For 11 films that contain caesium I give here the band gap, electron affinity and mean nearest-neighbour distance. The values come from my own calculations with PBE, run in Quantum ESPRESSO 7.5.

```json
[
  {"crystal": "CsCdBr3(10-10)", "crystal structure": "P6_3/mmc", "film": "20.5 Å", "band gap (eV)": 3.0, "electron affinity (eV)": 2.86, "mean nearest-neighbour distance (Å)": 3.0199},
  {"crystal": "CsPbI3(010)", "crystal structure": "Pnma", "film": "7.3 Å", "band gap (eV)": 2.8, "electron affinity (eV)": 3.41, "mean nearest-neighbour distance (Å)": 3.2206},
  {"crystal": "CsRbS(111)", "crystal structure": "–", "film": "9 Å, Cs at the surface", "band gap (eV)": 1.5, "electron affinity (eV)": 0.96, "mean nearest-neighbour distance (Å)": 3.4167},
  {"crystal": "CsClO4(001)", "crystal structure": "F-43m", "film": "12.1 Å", "band gap (eV)": 5.3, "electron affinity (eV)": 1.70, "mean nearest-neighbour distance (Å)": 1.7889},
  {"crystal": "Cs2PdC2(11-20)", "crystal structure": "P-3m1", "film": "5.7 Å", "band gap (eV)": 0.9, "electron affinity (eV)": 0.70, "mean nearest-neighbour distance (Å)": 2.1596},
  {"crystal": "Cs2HgO2(110)", "crystal structure": "I4/mmm", "film": "6.4 Å", "band gap (eV)": 2.1, "electron affinity (eV)": 1.37, "mean nearest-neighbour distance (Å)": 2.3342},
  {"crystal": "Cs3K2Cl5(110)", "crystal structure": "P4/mmm", "film": "8.6 Å", "band gap (eV)": 4.1, "electron affinity (eV)": 1.21, "mean nearest-neighbour distance (Å)": 3.3845},
  {"crystal": "Cs2SnI6(111)", "crystal structure": "Fm-3m", "film": "7.0 Å", "band gap (eV)": 0.7, "electron affinity (eV)": 5.07, "mean nearest-neighbour distance (Å)": 3.1543},
  {"crystal": "CsGeCl3(11-20)", "crystal structure": "R3m", "film": "3.9 Å", "band gap (eV)": 3.5, "electron affinity (eV)": 2.35, "mean nearest-neighbour distance (Å)": 2.5994},
  {"crystal": "CsCl(110)", "crystal structure": "rock salt", "film": "7.5 Å", "band gap (eV)": 3.9, "electron affinity (eV)": 1.44, "mean nearest-neighbour distance (Å)": 3.4595},
  {"crystal": "CsInI2(10-10)", "crystal structure": "P-3m1", "film": "17.9 Å", "band gap (eV)": 2.5, "electron affinity (eV)": 2.70, "mean nearest-neighbour distance (Å)": 3.4957}
]
```

Sorting the crystals by mean nearest-neighbour distance brings no clear order into their electron affinity. The mean nearest-neighbour distance ranges from 1.7889 Å for CsClO4(001) to 3.4957 Å for CsInI2(10-10).